I calculated density and volume per atom for 9 crystals of space group Imm2 that contain arsenic with PBE+D3(BJ), using CP2K. The results are collected in the table below.

```
crystal	density (g/cm³)	volume per atom (Å³)
AlB7As8	3.9	18.606
Ga3AsP2	4.5	21.199
Al2GaAs2P	3.8	22.004
AlGa2As3	4.7	23.075
AlIn4B3Sb4As4	5.5	24.552
GaIn2As3	5.4	26.801
Ga3Sb2As	5.4	27.033
AlIn6Sb3As4	5.3	30.627
In3SbAs2	5.5	30.929
```

As a rule, the density is higher where the volume per atom is larger, though not in every case. This does not hold for AlIn6Sb3As4 and AlIn4B3Sb4As4. Although AlIn6Sb3As4 has the larger volume per atom (30.627 Å³ against 24.552 Å³), its density of 5.3 g/cm³ is lower than that of AlIn4B3Sb4As4, 5.5 g/cm³. I compute the density as mean atomic mass over volume per atom. For mass in u and volume in Å³, the factor 1.6605 converts the result to g/cm³. I separated the 4 crystals that contain indium from the rest. Their mean density is 5.4 g/cm³, that of the rest 4.5 g/cm³.